## The density and mean nearest-neighbour distance of crystals of space group P-3m1 that contain tellurium

Below, the density and mean nearest-neighbour distance of 11 crystals of space group P-3m1 that contain tellurium are shown. These values were obtained from MACE-MPA-0 calculations in MACE 0.3.16. Unlike the other columns, the mean atomic mass is taken from the formula. No calculation is needed for it.

```
crystal     density (g/cm³)  mean nearest-neighbour distance (Å)  mean atomic mass (u)
LiTiTe2                5.44                               2.8489                    78
LiSbTe2                5.55                               3.0464                    96
Sr2NbSbTe6             5.55                               3.0103                   116
MgCdTe2                5.84                               3.0219                    98
Cr5Te8                 6.31                               2.7366                    99
MnZnTe2                6.35                               2.8967                    94
Cd2SnTeSe2             6.52                               2.9510                   105
CoNiTe4                7.42                               2.5783                   105
CdPb2Te3               7.62                               3.1770                   152
NiPtTe2               10.22                               2.7273                   127
HgPt2Te3              10.28                               2.6961                   162
```

In most cases, a higher density goes with a higher mean atomic mass. Exceptions may occur. One exception is MnZnTe2 compared with Sr2NbSbTe6: MnZnTe2 has the higher density of the two (6.35 g/cm³ against 5.55 g/cm³), yet its mean atomic mass is lower (94 u against 116 u). Sr2NbSbTe6 is less dense than MnZnTe2, although its atoms are heavier. This is explained by the room they take up. The volume per atom is 34.6 Å³ for Sr2NbSbTe6, against 24.5 Å³ for MnZnTe2. Since density is mean atomic mass divided by volume per atom, the larger volume accounts for the difference. The density ranges from 5.44 g/cm³ for LiTiTe2 to 10.28 g/cm³ for HgPt2Te3. For NiPtTe2, the density is 10.22 g/cm³, and for HgPt2Te3, 10.28 g/cm³. These are nearly the same. The mean atomic mass values, 127 u and 162 u, are not.